Point defects in crystals that contain nickel: density of states near the Fermi level and maximum atomic spin moment

This section looks at 16 point defects in crystals that contain nickel. For each of them, the density of states near the Fermi level and maximum atomic spin moment were calculated with PBE, using SIESTA. A separate method, PBEsol, was used to relax the crystal structures before these calculations were made.

\begin{tabular}{lrrrr}
\hline
crystal & crystal structure & defect & DOS within 0.4 eV of the Fermi level (states/eV per atom) & max. spin moment of an atom (μB) \\
\hline
CdNiO2 & R-3m & Ni vacancy, cell of 27 atoms & 0.3 & 1.3 \\
CdNi2O4 & I4\_1/a & Li-doped, cell of 28 atoms & 0.4 & 0.7 \\
Al5NiW2 & P4/mmm & Al-on-W antisite (next to 8 Al and 4 Ni), cell of 32 atoms & 0.4 & 0.0 \\
CaZnNiP2 & I-4m2 & Fe-doped, cell of 25 atoms & 0.4 & 1.5 \\
ZnNiSb & half-Heusler & Fe-doped, cell of 24 atoms & 0.4 & 1.8 \\
Fe2CoNiB4 & Pm & 12.5\% Ga & 0.5 & 0.6 \\
NiO & rock salt & Sb-doped, cell of 32 atoms & 0.5 & 1.5 \\
Al4CoNi3 & P4/mmm & 16.7\% Pt, +1.5\% biaxial strain in the (001) plane & 0.5 & 0.3 \\
BaHfAl6Ni4 & P6/mmm & Co-doped, cell of 36 atoms & 0.6 & 0.4 \\
CaNi2 & cubic Laves & 6.25\% Mn & 0.8 & 3.1 \\
FeCo2Ni & P4/mmm & 25\% Au & 0.9 & 2.7 \\
Fe3Ni5PdPt3 & Pmmm & 10\% Cu & 0.9 & 3.1 \\
FeNi2 & I4/mmm & 11.1\% Co & 0.9 & 2.7 \\
FeNi3 & I4/mmm & 20\% Cu & 1.0 & 2.8 \\
FeCoNi & I4mm & 20\% Zn & 1.0 & 2.6 \\
MnNi9Pt2 & Cmmm & Ag-doped, cell of 24 atoms & 1.3 & 3.3 \\
\hline
\end{tabular}

When the crystals are compared, those with a higher density of states near the Fermi level usually also show a larger maximum atomic spin moment, though there may be exceptions. Co-doped BaHfAl6Ni4 departs from this tendency: its density of states near the Fermi level is higher than that of Fe-doped ZnNiSb (0.6 states/eV per atom against 0.4 states/eV per atom), yet its maximum atomic spin moment is smaller (0.4 μB against 1.8 μB). Among these crystals, the maximum atomic spin moment is largest for Ag-doped MnNi9Pt2 (3.3 μB) and smallest for the Al-on-W antisite in Al5NiW2 (0.0 μB).